The table lists the volume per atom and elastic constant C44 of 15 crystals that contain selenium, all calculated with MACE-MPA-0 in MACE 0.3.16. These results say nothing about whether every crystal here can be made. Some of them exist only on paper.

```
crystal         structure  volume per atom (Å³)  C44 (GPa)
Ca8MgCdSe10          P3m1                31.383      20.38
Hg2Sn2Te3Se        P4/mmm                29.819      11.22
Mg4TeSe3              R3m                28.791      13.95
Sn2Pb3Se4S            R3m                28.628      31.36
Lu2Se2S             P-6m2                28.492      11.36
YTlSeS                R3m                28.341      19.37
LuTlSeS               R3m                27.020      24.60
In2CuAsSe2          I-4m2                26.858      28.98
Ge2TeSe               R3m                25.831       9.45
Mg5Se2S3              R3m                24.853      16.39
MgAlGaSe4             R3m                24.591      10.40
Mg4As2Se           P4/mmm                23.152      25.07
Cu4SeS3              P3m1                18.763      17.27
Li2Se        antifluorite                18.451      29.65
Mn6Zn2SeC          P4/mmm                14.341      10.12
```

Knowing the elastic constant C44 of a crystal here says little about its volume per atom. Averaged over the 3 crystals that contain tellurium, the elastic constant C44 is 11.54 GPa. The remaining crystals average 20.41 GPa. The elastic constant C44 spans from 9.45 GPa for Ge2TeSe to 31.36 GPa for Sn2Pb3Se4S.